Computed density, mean nearest-neighbour distance and formation energy for crystals of space group P3m1 that contain nitrogen

Using VASP with r2SCAN, we computed the density, mean nearest-neighbour distance and formation energy of 12 crystals of space group P3m1 that contain nitrogen, and the table reports the results.

\begin{tabular}{lrrr}
\hline
crystal & density (g/cm³) & mean nearest-neighbour distance (Å) & formation energy (eV/atom) \\
\hline
AlInB2N4 & 4.891 & 1.673 & -0.51 \\
Ga3AsN4 & 5.629 & 1.955 & -0.17 \\
InB5Sb4N2 & 5.860 & 1.986 & 0.44 \\
ZnSnN2 & 6.461 & 2.044 & 0.00 \\
TiCdN2 & 6.421 & 2.095 & -0.77 \\
Al3In3P2N4 & 4.709 & 2.115 & -0.49 \\
Ta2Nb3VN6 & 10.221 & 2.196 & -1.34 \\
ScAlBiN3 & 7.421 & 2.226 & -0.72 \\
In8P3N5 & 5.911 & 2.266 & -0.06 \\
Zr4Ta2CN5 & 9.223 & 2.274 & -1.26 \\
ZrHfCN & 9.982 & 2.296 & -1.42 \\
Zr2CN & 6.869 & 2.306 & -1.57 \\
\hline
\end{tabular}

A higher formation energy is mostly accompanied by a smaller mean nearest-neighbour distance in this set, though not in every case. Compared with TiCdN2, In8P3N5 has a higher formation energy (-0.06 eV/atom versus -0.77 eV/atom) but a mean nearest-neighbour distance that is larger (2.266 Å versus 2.095 Å), contrary to the general tendency. ZnSnN2 and AlInB2N4 also depart from the trend. Although ZnSnN2 has the higher formation energy of the two, 0.00 eV/atom compared with -0.51 eV/atom, its mean nearest-neighbour distance is larger, 2.044 Å against 1.673 Å. Among these crystals, Zr2CN has the largest mean nearest-neighbour distance, 2.306 Å, and AlInB2N4 the smallest, 1.673 Å.